The following table covers 15 crystals of space group Pm. The band gaps given there were calculated in VASP with LAK. The calculations used crystal structures that had previously been relaxed with PBE. The column for mean atomic mass requires no calculation, since it follows from the formula.

```
crystal      mean atomic mass (u)  band gap (eV)
AlIn3N4                      53.4          0.928
Ga3BSb4N8                    51.2          0.000
Li6AsPO8                     17.2          5.322
Si3GeSn2N8                   36.2          2.546
Zr4HfTi3Si8                  57.0          0.000
GaIn3N4                      58.8          0.541
CaZn3O4                      37.5          1.878
GeSn2N4                      52.3          0.846
HfTa2WSi4                   104.6          0.000
SiGe5N8                      35.9          3.166
Si4Sn3C                      60.1          0.348
Pd4Si3Ge                     72.8          0.000
Ni2PdPtSi4                   66.4          0.000
Hf2GeN4                      69.4          2.089
Ni2Pd2Si3Ge                  60.9          0.000
```

Averaged over the 3 crystals that contain palladium, the band gap is 0.000 eV. For the remaining crystals it is 1.472 eV. Crystals with a higher mean atomic mass tend, on the whole, to have a smaller band gap. An exception can be seen in Hf2GeN4, whose mean atomic mass (69.4 u) is higher than that of Ga3BSb4N8 (51.2 u), while its band gap (2.089 eV) is larger than that of Ga3BSb4N8 (0.000 eV).